All values in the table were calculated with AM05 using Quantum ESPRESSO. They cover the Fermi velocity and density of states near the Fermi level of 11 crystals that contain carbon. The crystal structures had been relaxed beforehand with PBEsol.

| crystal | structure | mean Fermi velocity (×10⁵ m/s) | DOS within 0.2 eV of the Fermi level (states/eV per atom) |
|---|---|---|---|
| TiVCN | P4/mmm | 5.0 | 0.521 |
| TiVC2 | P4/mmm | 4.5 | 0.407 |
| Hf2CN | P4/mmm | 9.1 | 0.216 |
| VFeC | P3m1 | 2.2 | 1.039 |
| HfTiCN | P4/mmm | 7.0 | 0.276 |
| NbVC2 | P4/mmm | 5.2 | 0.501 |
| TaVC2 | P4/mmm | 5.3 | 0.489 |
| TiNbCN | P3m1 | 2.5 | 0.728 |
| TaMoCN | R3m | 5.8 | 0.347 |
| ZrVC2 | P4/mmm | 4.2 | 0.464 |
| TiVCN | P3m1 | 2.1 | 0.909 |

Of all entries, the density of states near the Fermi level is highest for VFeC, at 1.039 states/eV per atom, and lowest for Hf2CN, at 0.216 states/eV per atom. Density of states near the Fermi level and Fermi velocity mostly move in opposite directions in this set. TiVCN (P4/mmm) and ZrVC2 do not follow this: TiVCN (P4/mmm) has the higher density of states near the Fermi level (0.521 states/eV per atom against 0.464 states/eV per atom), but its Fermi velocity is higher (5.0 ×10⁵ m/s against 4.2 ×10⁵ m/s). Averaged over the 7 crystals that contain vanadium, the density of states near the Fermi level is 0.619 states/eV per atom, against 0.392 states/eV per atom for the rest.